### Table of effective electron mass, effective hole mass and band gap for crystals that contain arsenic

The table lists 9 crystals that contain arsenic together with their effective electron mass, effective hole mass and band gap, calculated with WC in Quantum ESPRESSO 7.5. The geometries on which these values rest were obtained by relaxation with PBE. The mean atomic mass given in the table is not a result of the calculations but follows directly from the chemical formula.

| crystal | mean atomic mass (u) | electron mass (mₑ) | hole mass (mₑ) | band gap (eV) |
|---|---|---|---|---|
| AlIn2AsP2 (P3m1) | 66 | 0.045 | 0.11 | 0.4 |
| AlGa2AsP2 (P3m1) | 51 | 0.092 | 0.16 | 1.1 |
| Al2SbAs (P-4m2) | 63 | 0.089 | 0.18 | 1.0 |
| Al2SbAs (Pmc2_1) | 63 | 0.119 | 0.21 | 0.8 |
| Al4As3P (Amm2) | 45 | 0.302 | 0.24 | 1.2 |
| Al4SbAs2P (Pm) | 51 | 0.149 | 0.25 | 0.7 |
| MgSiAs2 (Pna2_1) | 51 | 0.371 | 0.26 | 1.3 |
| Al4AsP3 (Amm2) | 34 | 0.303 | 0.29 | 1.2 |
| BiAsO4 (Cmcm) | 58 | 0.489 | 0.59 | 1.8 |

Crystals with a larger band gap tend to have a larger effective electron mass as well. The tendency does not hold for AlGa2AsP2 and Al4SbAs2P. With a band gap of 1.1 eV, AlGa2AsP2 exceeds Al4SbAs2P (0.7 eV), but the effective electron mass of AlGa2AsP2, 0.092 mₑ, is smaller than that of Al4SbAs2P, 0.149 mₑ. The largest band gap in the table belongs to BiAsO4, with 1.8 eV, and the smallest to AlIn2AsP2, with 0.4 eV.